The table below lists the formation energy, density and mean nearest-neighbour distance of 8 crystals of space group Pmc2_1, as calculated with HSE06 in VASP.

```
crystal      formation energy (eV/atom)  density (g/cm³)  mean nearest-neighbour distance (Å)
ZnCdTe2                          −0.588            5.613                                2.706
Cs2Pb2I3Br3                      −1.331            4.912                                3.234
MgCdTe2                          −0.808            4.715                                2.806
ZnAlNO                           −1.614            4.583                                1.866
MgZnTe2                          −0.809            4.565                                2.697
AlCoNO                           −1.614            4.363                                1.868
MgZnO2                           −2.163            4.241                                1.969
MgZnS2                           −1.239            2.998                                2.374
```

On the whole, the crystals with the larger mean nearest-neighbour distance are also those with the higher formation energy. Compare Cs2Pb2I3Br3 with ZnCdTe2. The mean nearest-neighbour distance is larger for Cs2Pb2I3Br3 (3.234 Å, against 2.706 Å), while the formation energy of Cs2Pb2I3Br3 is lower (−1.331 eV/atom, against −0.588 eV/atom). The largest mean nearest-neighbour distance is found for Cs2Pb2I3Br3 and the smallest for ZnAlNO.